The 6 lead-doped crystals that contain selenium in the following table were each treated with r2SCAN+D3(BJ) in the unnamed plane-wave code, and the table shows the calculated distance to the site's neighbours and change in volume per atom.

| crystal | crystal structure | defect | mean distance to neighbours (Å) | change in volume (%) |
|---|---|---|---|---|
| GaIn3Se3S | P3m1 | Pb-doped, cell of 32 atoms | 2.834 | 2.452 |
| InSe | R3m | Pb-doped, cell of 28 atoms | 2.806 | 1.291 |
| Hf2SnSe3S3 | P3m1 | Pb-doped, cell of 36 atoms | 2.673 | 0.758 |
| Sb2TeSe2 | R3m | Pb-doped, cell of 35 atoms | 3.043 | 0.393 |
| Sb2Te2Se | R-3m | Pb-doped, cell of 35 atoms | 3.107 | -0.043 |
| Bi3SbTe3Se3 | Cm | Pb-doped, cell of 30 atoms | 3.131 | -0.816 |

Pb-doped GaIn3Se3S has the largest change in volume per atom in the table, at 2.452 %, whereas the smallest change in volume per atom belongs to Pb-doped Bi3SbTe3Se3, at -0.816 %. Crystals with a larger distance to the site's neighbours tend to have a smaller change in volume per atom, although the trend is not perfect.

The trend does not hold everywhere. Compare Pb-doped GaIn3Se3S and Pb-doped Hf2SnSe3S3, with a distance to the site's neighbours of 2.834 Å and 2.673 Å respectively. Although Pb-doped GaIn3Se3S has the larger distance to the site's neighbours, its change in volume per atom of 2.452 % is larger than the 0.758 % found for Pb-doped Hf2SnSe3S3. The 3 crystals that contain tellurium have a mean change in volume per atom of -0.155 %, compared with 1.500 % for the others.